**A table of maximum shift of a host atom, outward shift of the neighbours and defect formation energy for point defects in crystals that contain silicon**

For 14 point defects in crystals that contain silicon, the following table gives the maximum shift of a host atom, outward shift of the neighbours and defect formation energy as calculated with MACE-MPA-0 in MACE.

```
crystal       crystal structure                                                                        defect  max. shift of a host atom (Å)  mean outward shift of neighbours (Å)  defect formation energy (eV)
SiGe3O8                    C2/m                                    Ge vacancy (site 2 of 2), cell of 35 atoms                          0.135                                   0.1                        10.455
SiC                 zinc blende                                                   C vacancy, cell of 53 atoms                          0.058                                  -0.1                         3.164
Si3Sn                     P-4m2  Si-on-Sn antisite, +1.6% biaxial strain in the (001) plane, cell of 32 atoms                          0.173                                  -0.2                         0.320
Si10Ge12SnPb                 P1                                   Ge vacancy (site 6 of 12), cell of 23 atoms                          1.784                                  -0.5                         1.585
SiGe                zinc blende                                                  Ge vacancy, cell of 31 atoms                          0.271                                  -0.3                         2.549
Mg2SiGeN4                    Pc                             Ge-on-Mg antisite (site 2 of 2), cell of 32 atoms                          0.197                                   0.0                         3.494
Al2Ga2SiO8                 C2/m                           O vacancy (next to 1 Al and 3 Ga), cell of 38 atoms                          0.275                                   0.0                         6.459
V3Si                      Pm-3n                                            V-on-Si antisite, cell of 32 atoms                          0.011                                   0.0                         2.364
Mg2SiSnN4                   I-4                                    Mg vacancy (site 1 of 2), cell of 31 atoms                          0.124                                   0.1                         5.200
CoSi2                  fluorite                                           Co-on-Si antisite, cell of 24 atoms                          0.056                                   0.0                         2.534
ZnSiO3                      R-3                                           Zn-on-Si antisite, cell of 40 atoms                          0.286                                   0.2                         6.276
Si                          R-3                                    Si vacancy (site 2 of 2), cell of 31 atoms                          1.462                                  -0.4                         1.945
Si4SnC5                    P3m1                                    Si vacancy (site 1 of 4), cell of 29 atoms                          0.371                                   0.3                         5.417
Zn2SiO4                   I-42d                                           Zn-on-Si antisite, cell of 28 atoms                          0.266                                   0.3                         7.710
```

As a rule of thumb, the outward shift of the neighbours tends to be larger where the defect formation energy is higher. There are exceptions. Not all crystals follow this pattern. The defect formation energy is higher for the Ge vacancy in SiGe3O8 (10.455 eV) than for the Si vacancy in Si4SnC5 (5.417 eV), whereas the outward shift of the neighbours of the Ge vacancy in SiGe3O8 (0.1 Å) is smaller than that of the Si vacancy in Si4SnC5 (0.3 Å). Comparing the O vacancy in Al2Ga2SiO8 with the Mg vacancy in Mg2SiSnN4 gives a further exception. Although the O vacancy in Al2Ga2SiO8 has the higher defect formation energy of the two (6.459 eV versus 5.200 eV), its outward shift of the neighbours is smaller: 0.0 Å for the O vacancy in Al2Ga2SiO8 and 0.1 Å for the Mg vacancy in Mg2SiSnN4. The mean defect formation energy is 7.725 eV among the 4 crystals that contain oxygen, compared with 2.857 eV among the rest. The defects are neutral, and their energies are given for atoms exchanged with the pure elements.